The table lists band gap, mean nearest-neighbour distance, density of states near the Fermi level and energy above the bulk for 8 single layers that contain nitrogen. All values were calculated with PBE+D3(BJ) in VASP.

\begin{tabular}{lrrrr}
\hline
crystal & band gap (eV) & mean nearest-neighbour distance (Å) & DOS within 0.2 eV of the Fermi level (states/eV per atom) & energy above the bulk (J/m²) \\
\hline
Y2BBr2N & 0.0 & 2.1924 & 0.342 & 0.254 \\
VSbN2Cl2 & 0.0 & 2.2435 & 0.409 & 0.289 \\
InPN2 & 0.0 & 1.8094 & 0.219 & 0.378 \\
NbBrN & 0.0 & 2.2826 & 1.319 & 0.530 \\
NbWN2Cl2 & 0.0 & 2.1846 & 0.293 & 0.571 \\
ZrTiTe2N & 0.0 & 2.4779 & 0.401 & 0.590 \\
TaIN & 0.0 & 2.3621 & 0.579 & 0.660 \\
HfPbPN & 0.0 & 2.3978 & 0.353 & 0.697 \\
\hline
\end{tabular}

The largest mean nearest-neighbour distance in the table belongs to ZrTiTe2N. The smallest belongs to InPN2. Energy above the bulk and mean nearest-neighbour distance tend to go together. Where the energy above the bulk is higher, the mean nearest-neighbour distance is usually larger too. InPN2 and Y2BBr2N are one exception. The energy above the bulk of InPN2 is higher (0.378 J/m² against 0.254 J/m²). But its mean nearest-neighbour distance is smaller (1.8094 Å against 2.1924 Å).